Lattice parameter c, density and volume per atom calculated for crystals of space group I-42m that contain oxygen

The lattice parameter c, density and volume per atom shown here were obtained from HSE06 calculations in the unnamed code for 6 crystals of space group I-42m that contain oxygen. The mean atomic mass followed from the formula and was therefore not one of the calculated results.

<table>
<tr><th>crystal</th><th>mean atomic mass (u)</th><th>c (Å)</th><th>density (g/cm³)</th><th>volume per atom (Å³)</th></tr>
<tr><td>Al4CN2O</td><td>20</td><td>8.9542</td><td>3.16</td><td>10.76</td></tr>
<tr><td>Mn2AlAgO4</td><td>39</td><td>8.5234</td><td>4.92</td><td>13.02</td></tr>
<tr><td>Ba6AlGaO10</td><td>60</td><td>11.7657</td><td>5.87</td><td>16.99</td></tr>
<tr><td>Ga4CN2O</td><td>42</td><td>9.2010</td><td>5.91</td><td>11.76</td></tr>
<tr><td>AlCd2AgO4</td><td>53</td><td>8.8472</td><td>6.10</td><td>14.41</td></tr>
<tr><td>In4CN2O</td><td>64</td><td>10.1999</td><td>6.73</td><td>15.88</td></tr>
</table>

Crystals with a higher mean atomic mass tended to have a larger volume per atom as well. An exception to this was Ga4CN2O: its mean atomic mass (42 u) was higher than that of Mn2AlAgO4 (39 u), but its volume per atom (11.76 Å³) was smaller than that of Mn2AlAgO4 (13.02 Å³). The mean volume per atom was 12.80 Å³ for the 3 crystals that contain carbon and 14.81 Å³ for the remaining ones. The series Al4CN2O 10.76 Å³, Ga4CN2O 11.76 Å³, In4CN2O 15.88 Å³ replaced one element by the member below it in the same group, and each replacement raised the volume per atom. At the top end, the volume per atom of Ba6AlGaO10 was 16.99 Å³. At the bottom end was Al4CN2O, with a volume per atom of 10.76 Å³.